Calculated volume per atom and Poisson's ratio of crystals of space group C2/m

For 10 crystals of space group C2/m, the volume per atom and Poisson's ratio were calculated with MACE-MPA-0, using MACE 0.3.16, and are collected in the table that follows.

```
crystal     volume per atom (Å³)  Poisson's ratio
Ti6CN5                      9.58           0.2128
Ta3Nb2C5                   11.30           0.2650
CoRu                       12.35           0.2847
Co2Cu2Ag                   12.89           0.3805
Fe3Pd                      13.04           0.3753
NbO2                       14.04           0.3860
ZrHf2TiO2                  14.92           0.3216
Ta3Nb4P7                   15.70           0.3146
NiAg2Hg                    17.11           0.3850
GeSnBi4Te8                 32.90           0.3946
```

The largest volume per atom in the table belongs to GeSnBi4Te8 (32.90 Å³), the smallest to Ti6CN5 (9.58 Å³). A general tendency may be observed here: the larger the volume per atom, the higher, as a rule, the Poisson's ratio. The tendency does not hold in every case. Compare Ta3Nb4P7 and Co2Cu2Ag: the former has the larger volume per atom (15.70 Å³ against 12.89 Å³), but its Poisson's ratio is lower (0.3146 against 0.3805).